### Films with (0001) faces, with computed electron affinity, band gap and ionisation energy

Listed below are the electron affinity, band gap and ionisation energy of 9 films with (0001) faces. None of the values is taken from experiment: each was calculated with r2SCAN, with VASP 6.6.1 used for the runs. The geometries were taken from an earlier relaxation carried out with PBEsol.

| crystal | crystal structure | film | electron affinity (eV) | band gap (eV) | ionisation energy (eV) |
|---|---|---|---|---|---|
| Gd2O3(0001) | P-3m1 | 17.5 Å | 1.88 | 4.261 | 6.145 |
| SiO2(0001) | P3_121 | 5.4 Å | 4.47 | 4.145 | 8.617 |
| GdCl3(0001) | P6_3/m | 8.1 Å | 4.44 | 4.048 | 8.488 |
| Al2S3(0001) | R-3c | 8.2 Å | 4.49 | 2.885 | 7.374 |
| Si3N4(0001) | P6_3/m | 5.8 Å | 3.64 | 2.784 | 6.426 |
| CaMg2Sb2(0001) | – | 8 Å, Mg at the surface | 2.27 | 1.850 | 4.124 |
| CaMg2Bi2(0001) | P-3m1 | 22.8 Å | 2.64 | 1.215 | 3.853 |
| Na3P(0001) | P6_3/mmc | 4.4 Å | 1.81 | 0.772 | 2.580 |
| Sn(0001) | P6_3/mmc | 11.4 Å, H-capped | 4.41 | 0.176 | 4.585 |

- Crystals with a larger electron affinity are generally found to have a higher ionisation energy as well, although the trend is not followed in every case.
- The trend does not hold for CaMg2Bi2(0001) and Gd2O3(0001): although CaMg2Bi2(0001) has the larger electron affinity of the two (2.64 eV against 1.88 eV), its ionisation energy of 3.853 eV is lower than the 6.145 eV of Gd2O3(0001).
- Although the electron affinity is almost equal for GdCl3(0001) (4.44 eV) and Sn(0001) (4.41 eV), a clear difference in ionisation energy is found, 8.488 eV compared with 4.585 eV.
- The largest electron affinity in the table is found for Al2S3(0001), at 4.49 eV, and the smallest electron affinity for Na3P(0001), at 1.81 eV.